## Table of minimum direct gap, density, formation energy and volume per atom for crystals of space group Cm

For 16 crystals of space group Cm, the minimum direct gap, density, formation energy and volume per atom were calculated with r2SCAN, using the unnamed code, and are summarised in the table.

```
crystal      minimum direct gap (eV)  density (g/cm³)  formation energy (eV/atom)  volume per atom (Å³)
GaInN2                         0.814            6.596                      −0.316                 13.38
ZnCd2Hg2S5                     0.857            5.814                      −0.610                 24.32
LaScTa2Se8                     0.911            5.789                      −1.194                 28.15
AlGaInN3                       1.677            5.719                      −0.751                 12.27
ZnInCuSe3                      0.197            5.554                      −0.641                 23.95
Ga4SbAs3                       0.451            5.361                      −0.365                 24.21
Ga2In2Te5S                     0.332            5.228                      −0.453                 33.01
YAl2InO6                       3.452            5.204                      −2.906                 11.29
Zn4Cd2Te3S3                    1.007            5.190                      −0.678                 25.74
Al3Ga2InN6                     2.450            5.036                      −1.000                 11.52
AlInBAs3                       0.810            4.959                      −0.212                 21.06
ZnAlCuSe3                      1.050            4.937                      −0.772                 22.02
AlGa3AsPN2                     0.437            4.920                      −0.474                 15.61
AlGa5P6                        2.155            3.826                      −0.562                 20.31
MgZn5S6                        2.889            3.744                      −1.100                 20.09
Li2MgSiSe3S                    3.003            3.093                      −1.180                 22.50
```

- On the whole, the formation energy is lower where the minimum direct gap is larger, although the tendency is not strict.
- An exception is seen for GaInN2 and ZnInCuSe3: GaInN2 has the larger minimum direct gap of the two (0.814 eV against 0.197 eV), yet its formation energy is higher (−0.316 eV/atom against −0.641 eV/atom).
- If the table is divided, the 3 crystals that contain arsenic give a mean formation energy of −0.350 eV/atom, and the others give −0.936 eV/atom.
- For AlInBAs3, a formation energy of −0.212 eV/atom is obtained, the highest in the table. The lowest, −2.906 eV/atom, is obtained for YAl2InO6.